### Density of states near the Fermi level, formation energy and degree of spin polarisation near the Fermi level computed for crystals of space group I4/mmm

The density of states near the Fermi level, formation energy and degree of spin polarisation near the Fermi level given here for 17 crystals of space group I4/mmm are results of PBEsol calculations carried out with VASP 6.6.1. The mean atomic mass is not a calculated result but follows from the formula.

| crystal | DOS within 0.2 eV of the Fermi level (states/eV per atom) | mean atomic mass (u) | formation energy (eV/atom) | degree of spin polarisation (%) |
|---|---|---|---|---|
| Al3Fe2 | 0.9 | 38.53 | -0.374 | 18.6 |
| Mn8Cr | 1.8 | 54.61 | 0.071 | 32.4 |
| CoNi8 | 1.4 | 58.72 | -0.006 | 76.9 |
| Ni3Cu4 | 0.9 | 61.47 | 0.014 | 39.9 |
| BaCo2P2 | 0.8 | 63.43 | -0.893 | 23.6 |
| Hf2Nb2CrN5 | 0.4 | 66.48 | -1.367 | 13.9 |
| ZrGa2Fe2 | 0.6 | 68.47 | -0.293 | 4.5 |
| Co2Cu2Ru | 1.0 | 69.21 | 0.228 | 33.8 |
| Gd2AsO2 | 0.2 | 84.28 | -2.730 | 2.7 |
| Gd2SbO2 | 0.1 | 93.65 | -2.769 | 6.3 |
| CoAgSn | 1.0 | 95.17 | 0.175 | 44.2 |
| Gd2BiO2 | 0.1 | 111.10 | -2.751 | 10.1 |
| Co4Pt5 | 1.0 | 134.57 | -0.060 | 43.2 |
| Eu2HgTe2Se | 2.5 | 139.78 | -1.156 | 93.8 |
| MnFe2Pt5 | 0.9 | 142.75 | -0.188 | 18.3 |
| Fe2PdPt5 | 1.2 | 149.19 | -0.168 | 42.6 |
| NdAu2Sn2 | 1.4 | 155.12 | -0.534 | 77.5 |

The highest degree of spin polarisation near the Fermi level in the table is found for Eu2HgTe2Se (93.8 %), the lowest for Gd2AsO2 (2.7 %). A tendency is seen for the degree of spin polarisation near the Fermi level to be higher in crystals whose density of states near the Fermi level is higher.

An exception is Mn8Cr: its density of states near the Fermi level is higher than that of CoAgSn (1.8 states/eV per atom against 1.0 states/eV per atom), yet its degree of spin polarisation near the Fermi level is lower (32.4 % against 44.2 %). A mean degree of spin polarisation near the Fermi level of 6.4 % is found for the 3 crystals that contain gadolinium, compared with 40.2 % for the rest.